In CP2K 2026.2, we ran PBE calculations on 11 crystals of space group R3m. The table holds the resulting elastic constant C33, volume per atom and elastic constant C13.

| crystal | C33 (GPa) | volume per atom (Å³) | C13 (GPa) |
|---|---|---|---|
| Al2SbAs | 114.33 | 26.8 | 28.00 |
| AlGaBi2 | 70.91 | 33.5 | 20.42 |
| Ge3C | 200.81 | 18.0 | 36.50 |
| ZnSiN2 | 338.10 | 10.8 | 80.60 |
| GeSnPb2 | 55.51 | 36.9 | 22.75 |
| CrAgS2 | 159.68 | 18.5 | 57.71 |
| GaAuTe2 | 66.76 | 32.3 | 27.12 |
| AlIn3Sb2P2 | 97.32 | 29.9 | 26.65 |
| SiPb3 | 52.98 | 37.6 | 22.55 |
| ZnGeN2 | 286.07 | 12.1 | 67.50 |
| LiCuHBr | 51.19 | 17.3 | 17.63 |

The elastic constant C33 and the volume per atom tend to move in opposite directions in this table, although not every pair of crystals follows the pattern. AlGaBi2 and LiCuHBr go against this tendency. The elastic constant C33 is 70.91 GPa for AlGaBi2 and 51.19 GPa for LiCuHBr, so it is higher for AlGaBi2, but the volume per atom of AlGaBi2 is larger: 33.5 Å³ compared with 17.3 Å³. With 37.6 Å³, the volume per atom of SiPb3 is the largest in this table. The volume per atom of ZnSiN2, 10.8 Å³, is the smallest.